Using VASP with PBE+rVV10L, I obtained longitudinal speed of sound, transverse speed of sound, shear modulus and Poisson's ratio for 6 crystals with the zinc-blende structure. These are listed in the table.

| crystal | longitudinal speed of sound (km/s) | transverse speed of sound (km/s) | shear modulus (GPa) | Poisson's ratio |
|---|---|---|---|---|
| InAs | 3.943 | 2.14 | 24.70 | 0.2917 |
| InSb | 3.442 | 1.87 | 19.22 | 0.2898 |
| GaN | 7.242 | 4.15 | 102.75 | 0.2554 |
| GaSb | 3.970 | 2.28 | 28.09 | 0.2525 |
| GaAs | 4.793 | 2.81 | 40.46 | 0.2384 |
| GaP | 6.034 | 3.55 | 51.15 | 0.2351 |

Every crystal holds the same place in the order by transverse speed of sound as in the order by shear modulus.